Crystals of space group C222 and their maximum zone-centre phonon frequency without LO shift and shear modulus

For 7 crystals of space group C222, maximum zone-centre phonon frequency without LO shift and shear modulus were calculated with UPET at the PET-MAD-S 1.6 level, and the results are collected below.

| crystal | max. phonon at Γ, no LO shift (cm⁻¹) | shear modulus (GPa) |
|---|---|---|
| AuHgSn8 | 130 | 9.94 |
| ZnGa8Pt | 233 | 15.71 |
| AuPdSn8 | 141 | 18.96 |
| AlGa5Sb6 | 313 | 27.72 |
| Ti2WGe6 | 282 | 95.10 |
| HfTi3Si8 | 406 | 104.97 |
| NbW2Ge6 | 263 | 115.92 |

As a rule, a higher shear modulus goes along with a higher maximum zone-centre phonon frequency without LO shift in this table. For NbW2Ge6 and AlGa5Sb6, things go the other way: NbW2Ge6 leads in shear modulus with 115.92 GPa against 27.72 GPa, but its maximum zone-centre phonon frequency without LO shift is lower, at 263 cm⁻¹ compared with 313 cm⁻¹. For shear modulus, the range runs from 9.94 GPa for AuHgSn8 up to 115.92 GPa for NbW2Ge6.